Calculated volume per atom, transverse speed of sound and Poisson's ratio for crystals of space group I-42m

Listed here are 9 crystals of space group I-42m together with their volume per atom, transverse speed of sound and Poisson's ratio. The values come from PET-OMat-S calculations run in UPET 0.3.1.

| crystal | volume per atom (Å³) | transverse speed of sound (km/s) | Poisson's ratio |
|---|---|---|---|
| Na3BiO4 | 17.768 | 2.00 | 0.3263 |
| GaAgHg2Te4 | 34.265 | 1.49 | 0.3172 |
| Zn2AlAgTe4 | 30.503 | 1.87 | 0.3089 |
| In2CdSnAs4 | 29.638 | 2.07 | 0.2880 |
| In2CdSnP4 | 26.331 | 2.60 | 0.2694 |
| Ga2CdSiAs4 | 24.356 | 2.58 | 0.2619 |
| Li3PO4 | 9.880 | 4.21 | 0.2544 |
| Al2GaBN4 | 9.565 | 5.93 | 0.2238 |
| Li2FeSiO4 | 10.676 | 4.39 | 0.0358 |

Crystals with a higher transverse speed of sound tend to have a smaller volume per atom. Compare In2CdSnP4 with Na3BiO4: the transverse speed of sound is 2.60 km/s for In2CdSnP4 and 2.00 km/s for Na3BiO4, so In2CdSnP4 has the higher transverse speed of sound. Its volume per atom, however, is larger, 26.331 Å³ against 17.768 Å³. The 3 crystals that contain oxygen have a mean volume per atom of 12.775 Å³, while the others have a mean of 25.776 Å³. At 34.265 Å³, the volume per atom of GaAgHg2Te4 is the largest in the set. At the other end is Al2GaBN4, with 9.565 Å³.